Crystals of space group R3m: minimum direct gaps

For 15 crystals of space group R3m, we calculated the minimum direct gaps with LAK in VASP, and the results are listed in the table. Before these calculations, the structures had been relaxed with PBE, which is not the method used for the values here. One column is not a result of the calculations at all: the mean atomic mass is given by the formula.

```
crystal      mean atomic mass (u)  minimum direct gap (eV)
TiSiC2                         25                      1.8
Mg3ZnO4                        25                      3.2
Al5P4N                         27                      1.3
Zn3AlInO6                      39                      1.9
Al5B2As5P2                     42                      0.9
ZrSi4Ge5                       57                      0.8
Al3GaSb2P2                     57                      0.2
PbTiO3                         61                      3.0
AlGa2InAs4                     73                      0.8
GaIn4As3P2                     82                      0.6
GaInAs2                        84                      0.2
Cd4Te2SeS                     102                      0.6
CdHgSeS                       106                      0.3
Sn3Pb4Se2S5                   107                      0.5
MgHgTeSe                      108                      0.6
```

Here mean atomic mass and minimum direct gap tend to go in opposite directions: where the mean atomic mass is higher, the minimum direct gap is mostly smaller. A counterexample is Cd4Te2SeS, which has a higher mean atomic mass than Al3GaSb2P2 (102 u against 57 u) and still a minimum direct gap that is larger (0.6 eV against 0.2 eV). It helps to group the crystals. Those that contain oxygen, 3 in all, have a mean minimum direct gap of 2.7 eV, while the others come to 0.7 eV.